Computed mean nearest-neighbour distance, effective hole mass and minimum direct gap across crystals of space group P3m1 that contain oxygen

The table lists the mean nearest-neighbour distance, effective hole mass and minimum direct gap of 9 crystals of space group P3m1 that contain oxygen, calculated with AM05 in SIESTA 5.4.2.

```
crystal    mean nearest-neighbour distance (Å)  hole mass (mₑ)  minimum direct gap (eV)
MgCdO2                                  2.0453            0.63                      0.8
Mg3CdO4                                 2.0152            1.10                      1.2
MgBeO2                                  1.7305            1.27                      4.4
Cd4SiGeO8                               1.8934            1.43                      1.0
HfSiGe2O8                               1.7061            1.89                      2.9
Si3SnO8                                 1.6454            1.96                      2.9
ZrSiGe2O8                               1.7085            2.08                      2.8
SiGe2SnO8                               1.7027            2.40                      2.2
SiGe2PbO8                               1.7155            2.75                      0.6
```

MgCdO2 shows the largest mean nearest-neighbour distance, 2.0453 Å, while Si3SnO8 shows the smallest mean nearest-neighbour distance, 1.6454 Å. Crystals with a larger mean nearest-neighbour distance tend to have a smaller effective hole mass. The tendency does not hold for SiGe2PbO8 and Si3SnO8. Although SiGe2PbO8 has the larger mean nearest-neighbour distance, 1.7155 Å compared with 1.6454 Å, its effective hole mass of 2.75 mₑ is larger than the 1.96 mₑ of Si3SnO8.